## Films with (110) faces: electron affinity, ionisation energy and minimum direct gap

For 18 films with (110) faces, electron affinity, ionisation energy and minimum direct gap were calculated with PBEsol using VASP 6.6.1. The results are listed below. All structures had been relaxed with PBE before these calculations.

```
crystal,crystal structure,film,electron affinity (eV),ionisation energy (eV),minimum direct gap (eV)
CsCl(110),rock salt,12.5 Å,1.33,5.456,4.12
InN(110),zinc blende,10.7 Å,4.87,5.264,0.42
BAs(110),zinc blende,20.4 Å,4.86,5.095,1.43
ZnBeO2(110),I-42d,9.1 Å,3.77,6.370,2.72
ScN(110),rock salt,9.6 Å,3.03,3.447,0.74
CsAu(110),CsCl type,15.5 Å,2.61,3.858,1.33
InAs(110),zinc blende,8.8 Å,4.17,4.927,0.76
RbNaICl(110),P4mm,12.9 Å,1.93,5.754,3.92
CsH(110),CsCl type,10.9 Å,0.73,2.848,2.61
TiC(110),zinc blende,6.7 Å,3.48,3.813,0.54
AlN(110),zinc blende,9.3 Å,3.21,5.730,2.80
Mg2As2O7(110),C2/m,15.5 Å,4.43,7.612,3.20
GeSn(110),zinc blende,"4.4 Å, H-capped",3.53,4.923,1.67
SiO2(110),C222_1,4.4 Å,3.05,8.385,5.34
MgSnPb4S6(110),P2/m,7.2 Å,3.74,5.104,1.47
InCuSe2(110),I-42d,4.2 Å,4.14,5.361,1.23
SiGeO4(110),C222_1,15.2 Å,4.41,8.279,3.91
InSb(110),–,"12 Å, Sb at the surface",4.10,4.573,0.48
```

The table shows a tendency for ionisation energy to be higher where minimum direct gap is larger. The tendency does not hold for CsH(110) and InN(110). With minimum direct gap values of 2.61 eV and 0.42 eV, the ionisation energy of CsH(110) is lower: 2.848 eV against 5.264 eV. A similar minimum direct gap does not mean a similar ionisation energy: RbNaICl(110) and SiGeO4(110) have 3.92 eV and 3.91 eV, but 5.754 eV and 8.279 eV. At the top of the minimum direct gap range is SiO2(110) with 5.34 eV. At the bottom is InN(110) with 0.42 eV. The 4 crystals that contain oxygen have a mean minimum direct gap of 3.79 eV. The others average 1.68 eV.